Calculated mean nearest-neighbour distance, formation energy and density for crystals that contain zirconium

The table below lists the mean nearest-neighbour distance, formation energy and density of 10 crystals that contain zirconium, all calculated with MACE-MPA-0 in MACE 0.3.16.

```
crystal,structure,mean nearest-neighbour distance (Å),formation energy (eV/atom),density (g/cm³)
ZrTi2NbSi8,Amm2,2.5207,-0.5589,4.63
CaZr2SnO6,P4/mmm,2.2512,-2.8209,4.99
ZrHfTi2O8,P-1,1.9880,-3.3625,5.79
ZrTiCu,I4mm,2.7396,-0.1140,6.43
Zr3HfO8,Pmm2,2.0784,-3.5370,6.89
Zr3HfSi3Ge,Pm,2.6059,-0.8777,7.12
ZrGe2,Cmcm,2.6963,-0.6093,7.18
ZrHf3O8,I-42d,2.0749,-3.6736,7.23
ZrHf2TiO8,P-42m,2.0080,-3.5103,7.82
ZrHf6SnO16,Amm2,2.0554,-3.4030,9.27
```

In this set, the formation energy was highest for ZrTiCu, with −0.1140 eV/atom, and lowest for ZrHf3O8, with −3.6736 eV/atom. A larger mean nearest-neighbour distance tended to go with a higher formation energy in this set. Comparing Zr3HfO8 with ZrHfTi2O8 went against the tendency: the mean nearest-neighbour distance of Zr3HfO8 was larger (2.0784 Å against 1.9880 Å), yet its formation energy was lower (−3.5370 eV/atom against −3.3625 eV/atom). A further deviation appeared when ZrHf3O8 was compared with ZrHf2TiO8. The formation energy of ZrHf3O8 came out lower (−3.6736 eV/atom against −3.5103 eV/atom), although ZrHf3O8 had the larger mean nearest-neighbour distance (2.0749 Å against 2.0080 Å). We compared the 6 crystals that contain oxygen with the rest: their mean formation energy was −3.3845 eV/atom, compared with −0.5400 eV/atom for the others.